Density of states near the Fermi level and work function for a set of films that contain lanthanum

For 6 films that contain lanthanum we calculated the density of states near the Fermi level and work function with LDA, running CP2K 2026.2, and the results are summarised below. The geometries used here come from an earlier relaxation with r2SCAN.

| crystal | crystal structure | film | DOS within 0.2 eV of the Fermi level (states/eV per atom) | work function (eV) |
|---|---|---|---|---|
| LaC2(001) | I4/mmm | 13.1 Å | 0.3 | 4.3 |
| La2SbTe3(100) | P4/nmm | 6.6 Å | 0.6 | 4.4 |
| LaCo2Ge2(100) | I4/mmm | 8.0 Å | 0.7 | 4.2 |
| LaNiSi2(001) | Cmcm | 6.1 Å | 0.7 | 3.9 |
| La2InNi2(100) | P4/mbm | 11.3 Å | 0.8 | 2.9 |
| LaNi2P2(100) | I4/mmm | 5.9 Å | 0.8 | 4.0 |

On the whole, the work function is smaller where the density of states near the Fermi level is higher. The tendency does not hold for La2SbTe3(100) against LaC2(001): the density of states near the Fermi level is higher for La2SbTe3(100) (0.6 states/eV per atom against 0.3 states/eV per atom), whereas its work function is larger (4.4 eV against 4.3 eV). Averaged over the 3 crystals that contain nickel, the work function is 3.6 eV. For the others it is 4.3 eV.